These are calculated values, not measured ones: lattice parameter a, density and band gap for 10 crystals of space group Fm-3m that contain tellurium, computed with PBEsol using GPAW. The mean atomic mass follows from the formula alone and was not computed.

```
crystal        a (Å)  density (g/cm³)  mean atomic mass (u)  band gap (eV)
CuPb2TeO6     7.9448              9.3                 70.15           0.00
ScPb2PTe6    10.6957              6.8                125.59           0.00
Ba2MnTeO6     8.1817              6.7                 55.32           0.00
Sr2CuTeO6     7.9033              6.2                 46.24           0.00
Rb2TeBr6     10.7069              4.2                 86.44           1.81
Cs2TeCl6     10.4052              3.6                 67.35           2.56
Mg6SiTe2C     9.4323              3.5                 44.11           0.70
Rb2TeCl6     10.1636              3.2                 56.80           2.43
Na6Te2ClO8F  10.7296              3.1                 31.98           2.95
K2TeCl6      10.0266              2.8                 46.50           2.35
```

There is a tendency for the band gap to be larger where the lattice parameter a is larger. ScPb2PTe6 has a larger lattice parameter a than K2TeCl6 (10.6957 Å vs. 10.0266 Å), yet the band gap of ScPb2PTe6 is smaller: 0.00 eV vs. 2.35 eV. Sr2CuTeO6 sits at the low end with a lattice parameter a of 7.9033 Å, and Na6Te2ClO8F at the high end with 10.7296 Å.

Measured band gaps are usually larger than those calculated with PBEsol.